Using the unnamed code with PBEsol, we computed the Poisson's ratio and maximum zone-centre phonon frequency without LO shift of 12 crystals of space group P4/mmm that contain nitrogen, and the table reports the results.

| crystal | Poisson's ratio | max. phonon at Γ, no LO shift (cm⁻¹) |
|---|---|---|
| ZrGeN2 | 0.3199 | 457.3 |
| Nb4CN3 | 0.2818 | 618.2 |
| HfV3N4 | 0.2712 | 671.3 |
| VCrCN | 0.2615 | 572.0 |
| HfNbV2N4 | 0.2591 | 654.7 |
| ZrTi2NbN4 | 0.2500 | 631.6 |
| ScInN2 | 0.2424 | 508.1 |
| TiCrCN | 0.2255 | 628.0 |
| TiNbCN | 0.2217 | 606.0 |
| Y2Sc5GaN8 | 0.2175 | 631.4 |
| Y2Sc5InN8 | 0.2166 | 625.7 |
| Y2Sc5AlN8 | 0.2070 | 639.9 |

The values of the maximum zone-centre phonon frequency without LO shift span a range between ZrGeN2, at 457.3 cm⁻¹, and HfV3N4, at 671.3 cm⁻¹. No systematic connection between the maximum zone-centre phonon frequency without LO shift and the Poisson's ratio is apparent in these results. With almost equal maximum zone-centre phonon frequencies without LO shift (618.2 cm⁻¹ for Nb4CN3, 625.7 cm⁻¹ for Y2Sc5InN8), the two crystals still differ distinctly in Poisson's ratio: 0.2818 against 0.2166. In the series Y2Sc5AlN8 639.9 cm⁻¹, Y2Sc5GaN8 631.4 cm⁻¹, Y2Sc5InN8 625.7 cm⁻¹, only one element changes, moving down a group of the periodic table, and the maximum zone-centre phonon frequency without LO shift falls at each step.